So what's in the table: 8 crystals that contain gold, with effective hole mass, volume per atom and elastic constant C12 for each, worked out using PBE in VASP.

```
crystal    structure  hole mass (mₑ)  volume per atom (Å³)  C12 (GPa)
CsAu3AsCl       P3m1           0.330                33.259         10
CsAu3O2        P-3m1           0.646                28.926         11
NaAu3Se2       P-3m1           0.396                28.002         21
RbAu3O2        P-3m1           0.637                26.937         13
KAu3O2         P-3m1           0.625                25.256         14
NaAu3O2        P-3m1           0.608                22.181         20
ScGaAu2S4      P-3m1           0.648                22.019         33
AlAuS2      P6_3/mmc           0.640                19.832         35
```

Elastic constant C12 and volume per atom mostly pull in opposite directions in this table. One exception is NaAu3Se2 against KAu3O2: NaAu3Se2 has the higher elastic constant C12 (21 GPa versus 14 GPa), but its volume per atom is larger, 28.002 Å³ versus 25.256 Å³. Here's a series where only one element changes down the group: NaAu3O2 20 GPa, KAu3O2 14 GPa, RbAu3O2 13 GPa, CsAu3O2 11 GPa. Elastic constant C12 goes down at each step.